Calculated elastic constant C12 and volume per atom for 7 crystals of space group R3 (SevenNet-0+D3(BJ), SevenNet). The mean atomic mass is not a calculated result but follows from the formula.

```
crystal    C12 (GPa)  volume per atom (Å³)  mean atomic mass (u)
KLiBi2O6        53.3                13.851                  56.0
Lu2AlGaO6      152.5                11.277                  54.3
KLiTa2O6        25.7                12.334                  50.4
ScIn3O6        146.1                12.739                  48.5
Na2TaNbO6       80.5                12.083                  41.6
ScGa2InO6      158.2                11.083                  39.5
CdPO3           26.0                16.825                  38.3
```

The highest elastic constant C12 in the table is that of ScGa2InO6 (158.2 GPa), the lowest that of KLiTa2O6 (25.7 GPa). Most crystals with a larger volume per atom have a lower elastic constant C12, but the trend is not strict. Against the trend, KLiBi2O6 has an elastic constant C12 of 53.3 GPa, higher than the 25.7 GPa of KLiTa2O6, even though its volume per atom of 13.851 Å³ is larger than the 12.334 Å³ of KLiTa2O6.